The table below lists lattice parameter a, density and formation energy for 12 crystals with the Heusler structure, calculated with r2SCAN in GPAW 26.7.0. The mean atomic mass needs no calculation. It is fixed by the formula.

```
crystal	a (Å)	density (g/cm³)	formation energy (eV/atom)	mean atomic mass (u)
LiNi2Si	5.5043	6.070	-0.4609	38.1
HfAu2Sn	6.8160	14.497	-0.2617	172.8
AlGaRh2	5.9954	9.324	-0.9489	75.6
TiZnAg2	6.3642	8.477	0.0126	82.2
Co2CuSn	5.8783	9.814	0.2321	75.0
Li2TlSb	7.0426	6.466	-0.4706	85.0
Al2CoRu	5.8343	7.156	-0.6394	53.5
LiIn2Rh	6.4734	8.312	-0.5051	84.9
Cs2BrF	8.1482	4.478	-2.3267	91.2
MgCu2Ge	6.0843	6.607	-0.0017	56.0
Ni2AuSi	5.8716	11.236	-0.0424	85.6
ZnCu2Ge	5.9899	8.193	0.1276	66.3
```

Lattice parameter a generally follows mean atomic mass: crystals whose mean atomic mass is higher mostly have a larger lattice parameter a. The tendency does not hold for Ni2AuSi and MgCu2Ge. With mean atomic mass values of 85.6 u and 56.0 u, the lattice parameter a of Ni2AuSi is smaller: 5.8716 Å against 6.0843 Å.